# Fermi velocity and mean nearest-neighbour distance of crystals that contain indium

The table below lists the Fermi velocity and mean nearest-neighbour distance of 12 crystals that contain indium, which I calculated with PBE+D3(BJ) in CP2K. I took the mean atomic mass directly from the formula, as it did not come out of the calculations.

| crystal | mean atomic mass (u) | mean Fermi velocity (×10⁵ m/s) | mean nearest-neighbour distance (Å) |
|---|---|---|---|
| InBSb2 (P3m1) | 92.3 | 5.0 | 2.4405 |
| InTe (rock salt) | 121.2 | 10.0 | 3.1030 |
| InAuSb2 (R3m) | 138.8 | 6.0 | 2.7260 |
| InCd3 (Immm) | 113.0 | 12.0 | 2.9719 |
| In2Cu (CdI2 type) | 97.7 | 11.1 | 2.7132 |
| InHg2 (I4/mmm) | 172.0 | 12.5 | 3.1988 |
| InN (WC type) | 64.4 | 4.0 | 2.3822 |
| InBi (P4/nmm) | 161.9 | 6.6 | 3.1645 |
| GaInAsN (Pmm2) | 68.4 | 5.1 | 2.1955 |
| In2Se (I4/mmm) | 102.9 | 5.3 | 3.1431 |
| Ca2LiIn (Heusler) | 50.5 | 3.7 | 3.2972 |
| InP (rock salt) | 72.9 | 7.3 | 2.7402 |

Crystals with a higher Fermi velocity mostly had a higher mean atomic mass as well. This did not hold for In2Cu compared with InAuSb2. With a higher Fermi velocity of 11.1 ×10⁵ m/s against 6.0 ×10⁵ m/s, In2Cu still had a lower mean atomic mass, 97.7 u against 138.8 u. The lowest Fermi velocity belonged to Ca2LiIn (3.7 ×10⁵ m/s) and the highest Fermi velocity to InHg2 (12.5 ×10⁵ m/s).